Listed here are 10 films with (110) faces with their minimum direct gap and ionisation energy. All values were calculated with WC in GPAW. With r2SCAN, the crystal structures had been relaxed prior to the calculations reported here.

| crystal | crystal structure | film | minimum direct gap (eV) | ionisation energy (eV) |
|---|---|---|---|---|
| TiO2(110) | I4_1/amd | 6.7 Å | 2.2 | 6.537 |
| BeS(110) | zinc blende | 15.5 Å | 4.4 | 6.437 |
| BeSiAs2(110) | I-42d | 3.8 Å | 1.4 | 5.635 |
| Ga2InP3(110) | Cmc2_1 | 11.6 Å | 1.6 | 5.375 |
| AgInTe2(110) | I-42d | 9.1 Å | 1.1 | 5.199 |
| ZnSnAs2(110) | I-42d | 4.1 Å | 1.2 | 5.152 |
| CsTlICl(110) | P4mm | 13.7 Å | 3.0 | 5.006 |
| GaAs(110) | zinc blende | 10.1 Å | 1.0 | 4.939 |
| Si(110) | Ia-3 | 7.0 Å, H-capped | 1.1 | 4.682 |
| TiRuTe(110) | half-Heusler | 10.7 Å | 0.3 | 4.085 |

Of all entries, TiO2(110) has the highest ionisation energy (6.537 eV) and TiRuTe(110) the lowest (4.085 eV). There is a tendency for the ionisation energy to be higher where the minimum direct gap is larger. This does not hold for CsTlICl(110) and BeSiAs2(110). The minimum direct gap of CsTlICl(110) is larger (3.0 eV against 1.4 eV), while its ionisation energy is lower (5.006 eV against 5.635 eV).